Computed density, Debye temperature and minimum direct gap of crystals of space group Cmmm

PBE calculations in the unnamed code gave the density, Debye temperature and minimum direct gap listed here for 18 crystals of space group Cmmm.

```
crystal	density (g/cm³)	elastic Debye temperature (K)	minimum direct gap (eV)
BaSrHf2O6	7.75	473.2	3.778
NaLaHf2O6	7.46	488.3	3.268
CaZr2PbO6	6.24	497.8	3.045
Ba3Zr2SnO9	6.36	504.0	3.816
HfGeO4	7.70	554.9	1.500
W2TeO9	5.84	579.1	1.417
GeSnO4	6.35	586.7	0.669
Ti2Sn3O10	5.74	588.5	1.651
SrCaZr2O6	4.87	589.0	3.364
W2MoO9	5.51	594.3	1.019
InPO4	5.62	610.7	0.783
ZrGeO4	5.50	635.2	1.322
Sc3InN4	5.34	703.0	0.800
TiGeO4	4.99	738.4	1.234
Sc3GaN4	4.87	749.3	0.545
YAl3N4	4.62	827.3	1.755
SiGeO4	5.14	880.9	2.716
TiSiO4	4.14	925.9	1.106
```

The highest Debye temperature was found for TiSiO4, at 925.9 K. The lowest Debye temperature was that of BaSrHf2O6, at 473.2 K. On the whole, a higher density went with a lower Debye temperature in this table.

The comparison of Sc3InN4 with SrCaZr2O6 ran the other way. With 5.34 g/cm³ against 4.87 g/cm³, Sc3InN4 had the higher density, yet its Debye temperature of 703.0 K was higher than the 589.0 K of SrCaZr2O6. A mean Debye temperature of 505.5 K was found for the 3 crystals that contain hafnium, and of 667.3 K for the others. The series TiGeO4 738.4 K, ZrGeO4 635.2 K, HfGeO4 554.9 K replaced one element by the next in its group, and each step lowered the Debye temperature. These results say nothing about whether each crystal can be made. Some of them exist only on paper.